The table below lists the maximum zone-centre phonon frequency without LO shift, minimum optical phonon frequency and band gap of 6 crystals that contain strontium, all calculated with PBEsol in Quantum ESPRESSO 7.5.

| crystal | max. phonon at Γ, no LO shift (cm⁻¹) | min. optical phonon at Γ (cm⁻¹) | band gap (eV) |
|---|---|---|---|
| SrCa3F8 (Pm-3m) | 390.7 | 109.7 | 7.03 |
| CsSrCl3 (Cmcm) | 225.1 | 36.9 | 5.31 |
| SrBrF (P6_3/mmc) | 291.4 | 67.0 | 4.85 |
| SrICl (half-Heusler) | 120.4 | 93.7 | 4.10 |
| BaSrO2 (P4/mmm) | 284.4 | -84.5 | 2.06 |
| SrTaSe2 (P-6m2) | 258.6 | -46.7 | 0.00 |

Among these crystals, SrCa3F8 has the largest band gap, at 7.03 eV, while SrTaSe2 has the smallest, at 0.00 eV. On the whole, the band gap is larger where the minimum optical phonon frequency is higher, although the trend is not strict. Not every pair follows this pattern. Although SrICl has a higher minimum optical phonon frequency than CsSrCl3, 93.7 cm⁻¹ versus 36.9 cm⁻¹, its band gap of 4.10 eV is smaller than that of CsSrCl3, which is 5.31 eV. A negative entry in this table of phonon frequencies should be read as an imaginary frequency. Such a frequency indicates that the structure is not stable in this form.